Density and lattice parameter a, calculated for crystals with the rock-salt structure

This table holds calculated density and lattice parameter a for 10 crystals with the rock-salt structure. The method was revPBE+D4, and the program was the unnamed code. The mean atomic masses are fixed by the formulas and were not calculated.

| crystal | mean atomic mass (u) | density (g/cm³) | a (Å) |
|---|---|---|---|
| SnSb | 120.2 | 7.1 | 6.081 |
| SnSe | 98.8 | 6.2 | 5.955 |
| FeO | 35.9 | 6.1 | 4.286 |
| MnSe | 67.0 | 6.0 | 5.288 |
| ZrS | 61.6 | 5.9 | 5.176 |
| SnS | 75.4 | 5.2 | 5.757 |
| ScAs | 59.9 | 5.0 | 5.416 |
| MnS | 43.5 | 4.8 | 4.932 |
| MgO | 20.2 | 3.5 | 4.225 |
| KBr | 59.5 | 2.6 | 6.722 |

A higher density tends to go with a higher mean atomic mass, though not without exceptions. An exception is FeO. Its density, 6.1 g/cm³, is higher than that of SnS, 5.2 g/cm³, but its mean atomic mass, 35.9 u, is lower than the 75.4 u of SnS. The lower density of SnS compared with FeO, despite heavier atoms, comes from a larger volume per atom: 23.85 Å³ against 9.84 Å³.